## Values of formation energy, band gap, Debye temperature and shear modulus across crystals that contain phosphorus

For this entry we calculated the formation energy, band gap, Debye temperature and shear modulus of 10 crystals that contain phosphorus, using PBEsol as implemented in VASP.

| crystal | formation energy (eV/atom) | band gap (eV) | elastic Debye temperature (K) | shear modulus (GPa) |
|---|---|---|---|---|
| Al8Sb4AsP3 (I-4m2) | −0.2627 | 0.541 | 352.8 | 35.0 |
| Al4Sb3P (R3m) | −0.1661 | 0.249 | 312.4 | 31.0 |
| AgPO3 (Fd-3m) | −1.2999 | 0.607 | 585.5 | 89.8 |
| As2PN5 (Cm) | 0.3178 | 1.885 | 604.6 | 80.3 |
| Mg2SiGeP4 (I-4) | −0.3554 | 1.290 | 410.6 | 31.1 |
| NbP (WC type) | −1.0938 | 0.000 | 562.2 | 120.6 |
| RbK3ZnP2 (R3m) | −0.3687 | 0.898 | 192.9 | 8.1 |
| NbAsP (Cm) | −0.6754 | 0.000 | 512.2 | 104.2 |
| NaP3 (R-3m) | 0.3085 | 0.765 | 112.2 | 1.7 |
| AlIn4As2P3 (R3m) | −0.2358 | 0.348 | 290.6 | 31.5 |

If you sort by shear modulus, you will see the Debye temperature climb along with it for most of the crystals, though not for every one. Take NbP (shear modulus 120.6 GPa, Debye temperature 562.2 K) and As2PN5 (shear modulus 80.3 GPa, Debye temperature 604.6 K). The first has the higher shear modulus, but its Debye temperature is lower, which goes against the trend. The shear modulus ranges from 1.7 GPa for NaP3 up to 120.6 GPa for NbP.